The table lists the minimum direct gaps of 9 crystals of space group F-43m, as calculated with r2SCAN in VASP 6.6.1. The geometries used here had been relaxed with PBEsol. No calculation is required for the mean atomic mass, which is determined by the formula.

| crystal | mean atomic mass (u) | minimum direct gap (eV) |
|---|---|---|
| MgZnAl4O8 | 23 | 5.22 |
| ZnSO4 | 27 | 5.21 |
| KNaGeF6 | 28 | 6.92 |
| ZnAl4CdO8 | 30 | 3.90 |
| MgSc4ZnSe8 | 64 | 0.93 |
| BaNaHfBiO6 | 64 | 1.86 |
| MgSc4CdSe8 | 68 | 1.15 |
| Hf5GeN8 | 77 | 1.18 |
| CsNaGeBr6 | 79 | 0.62 |

Where the mean atomic mass is higher, the minimum direct gap is, as a rule, smaller. Against this trend, the minimum direct gap of Hf5GeN8 (1.18 eV) is larger than that of MgSc4ZnSe8 (0.93 eV), even though the mean atomic mass of Hf5GeN8 (77 u) is higher than that of MgSc4ZnSe8 (64 u). The largest minimum direct gap in the table is found for KNaGeF6 (6.92 eV), the smallest for CsNaGeBr6 (0.62 eV). Calculations of this kind do not show whether all of these crystals can be made. Some of them exist only on paper.